### Films that contain indium: surface energy, ionisation energy and band gap

Each row of the table is one of 14 films that contain indium, and the columns give the surface energy, ionisation energy and band gap. These numbers were not measured but calculated, with r2SCAN in GPAW.

| crystal | crystal structure | film | surface energy (J/m²) | ionisation energy (eV) | band gap (eV) |
|---|---|---|---|---|---|
| Al2InP3(11-20) | P3m1 | 4.0 Å | 0.706 | 6.11 | 2.522 |
| In2O3(0001) | R-3c | 12.1 Å | 1.349 | 6.40 | 1.802 |
| AlGaInAs3(11-20) | P3m1 | 8.3 Å | 0.652 | 5.36 | 1.466 |
| AlIn2As2P(010) | Imm2 | 12.5 Å | 0.612 | 5.21 | 1.423 |
| AlIn2Sb3(100) | I-4m2 | 4.5 Å | 0.428 | 5.08 | 1.350 |
| AlIn2As3(100) | I-4m2 | 10.5 Å | 0.665 | 5.20 | 1.088 |
| Al2InSb3(100) | I-4m2 | 8.9 Å | 0.564 | 4.98 | 0.998 |
| InCd2CuS4(100) | I-42m | 14.1 Å | 1.018 | 5.07 | 0.908 |
| In3SbAsP(010) | Imm2 | 8.9 Å | 0.520 | 4.91 | 0.905 |
| Al4InSb4P(100) | I-4 | 19.2 Å | 1.032 | 5.20 | 0.821 |
| AlIn2Sb2As(010) | Imm2 | 13.2 Å | 0.470 | 4.79 | 0.810 |
| AlInSbP(11-20) | R3m | 6.5 Å | 0.690 | 5.32 | 0.674 |
| GaIn2Sb3(100) | Imm2 | 6.8 Å | 0.499 | 4.81 | 0.414 |
| InN(10-10) | wurtzite | 12.3 Å | 1.436 | 5.22 | 0.334 |

There is a tendency in the table: where the surface energy is higher, the ionisation energy is usually higher as well. It is a tendency, not a strict law, so some crystals may not follow it. We can see an exception when we compare Al4InSb4P(100) with AlGaInAs3(11-20). Al4InSb4P(100) has the higher surface energy (1.032 J/m² against 0.652 J/m²), and yet its ionisation energy of 5.20 eV is lower than the 5.36 eV of AlGaInAs3(11-20). The ionisation energy spans a range from 4.79 eV for AlIn2Sb2As(010) up to 6.40 eV for In2O3(0001). These are the lowest and highest values in the table.